# Comparing band gaps across crystals of space group R3m

We used FLEUR MaX-R8.1 with PBEsol to calculate the band gaps of 6 crystals of space group R3m. The table shows what came out. The geometries were relaxed first, using PBE+D3(BJ), and then kept fixed for these calculations. We did not need any calculation for the mean atomic mass, because it comes straight from the formula. Band gaps calculated with PBEsol are usually smaller than measured ones.

```
crystal,mean atomic mass (u),band gap (eV)
LiAsNF,29,1.41
Mg2PCl,29,0.21
BiSbTe2S,124,0.18
NaGaTeSe,75,0.00
LiBiNF,62,1.40
InSe,97,0.20
```

Of all the crystals in the table, LiAsNF has the largest band gap (1.41 eV) and NaGaTeSe the smallest (0.00 eV). Crystals with a larger band gap mostly have a lower mean atomic mass. One case that goes against this is BiSbTe2S compared with NaGaTeSe. With a band gap of 0.18 eV against 0.00 eV, BiSbTe2S has the larger band gap, but its mean atomic mass of 124 u is higher than the 75 u of NaGaTeSe.